Crystals that contain gold: densities of states near the Fermi level

We calculated the densities of states near the Fermi level for 13 crystals that contain gold with WC in Elk, and the results are listed below. A different method, r2SCAN, was used earlier to relax the crystal structures. Unlike the other columns, the mean atomic mass is not calculated from the crystal structure but from the formula alone.

<table>
<tr><th>crystal</th><th>structure</th><th>mean atomic mass (u)</th><th>DOS within 0.2 eV of the Fermi level (states/eV per atom)</th></tr>
<tr><td>AuPt</td><td>R-3m</td><td>196.03</td><td>0.6</td></tr>
<tr><td>NbAu2</td><td>P6/mmm</td><td>162.28</td><td>0.3</td></tr>
<tr><td>AuSn</td><td>NiAs type</td><td>157.84</td><td>0.3</td></tr>
<tr><td>MgAu3</td><td>Cu3Au type</td><td>153.80</td><td>0.3</td></tr>
<tr><td>AuPd</td><td>R-3m</td><td>151.69</td><td>0.7</td></tr>
<tr><td>CuAuSnBi</td><td>P3m1</td><td>147.05</td><td>0.4</td></tr>
<tr><td>Ni2AuBi</td><td>F-43m</td><td>130.83</td><td>0.9</td></tr>
<tr><td>AgAuSn8</td><td>C222</td><td>125.45</td><td>0.5</td></tr>
<tr><td>AuPdSn8</td><td>C222</td><td>125.31</td><td>0.4</td></tr>
<tr><td>MgAuSb</td><td>half-Heusler</td><td>114.35</td><td>0.2</td></tr>
<tr><td>Ni2AuSn</td><td>F-43m</td><td>108.27</td><td>0.6</td></tr>
<tr><td>LiZnAuSn</td><td>F-43m</td><td>97.00</td><td>0.2</td></tr>
<tr><td>Ti3Au</td><td>Cu3Au type</td><td>85.14</td><td>1.6</td></tr>
</table>

If you compare the density of states near the Fermi level with the mean atomic mass, no clear pattern shows up in this table.